Overview of isotopically pure lattice thermal conductivity at 300 K, density and minimum optical phonon frequency in crystals of space group Pmn2_1

The table below lists the isotopically pure lattice thermal conductivity at 300 K, density and minimum optical phonon frequency of 8 crystals of space group Pmn2_1, all calculated with r2SCAN in the unnamed code.

```
crystal  lattice thermal conductivity at 300 K, single isotopes (W/(m K))  density (g/cm³)  min. optical phonon at Γ (cm⁻¹)
B2PN                                                                50.57             3.19                            234.5
ZnCdO2                                                               9.85             6.34                             57.5
GaAlAs2                                                             37.98             4.48                             66.3
ZnCdSe2                                                              5.35             5.44                             35.4
GaAlSb2                                                             36.96             4.84                             46.0
ZnCdTe2                                                              4.86             5.66                             29.3
ZrGeO4                                                              10.00             5.69                            114.7
GaAlP2                                                              48.31             3.23                             89.3
```

As a rule of thumb for this set, the higher the isotopically pure lattice thermal conductivity at 300 K, the lower the density, with some exceptions. One exception is ZnCdO2. Its isotopically pure lattice thermal conductivity at 300 K is higher than that of ZnCdTe2 (9.85 W/(m K) against 4.86 W/(m K)), yet its density is higher (6.34 g/cm³ against 5.66 g/cm³). ZrGeO4 and ZnCdSe2 also go against the tendency: ZrGeO4 has the higher isotopically pure lattice thermal conductivity at 300 K of the two (10.00 W/(m K) against 5.35 W/(m K)), yet its density is higher (5.69 g/cm³ against 5.44 g/cm³). The 3 crystals that contain cadmium have a mean density of 5.81 g/cm³. The others average 4.29 g/cm³. The density increases step by step through GaAlP2 3.23 g/cm³, GaAlAs2 4.48 g/cm³, GaAlSb2 4.84 g/cm³, a series in which only one element changes, down a single group. At the upper end of the density range is ZnCdO2, with 6.34 g/cm³. At the lower end is B2PN, with 3.19 g/cm³.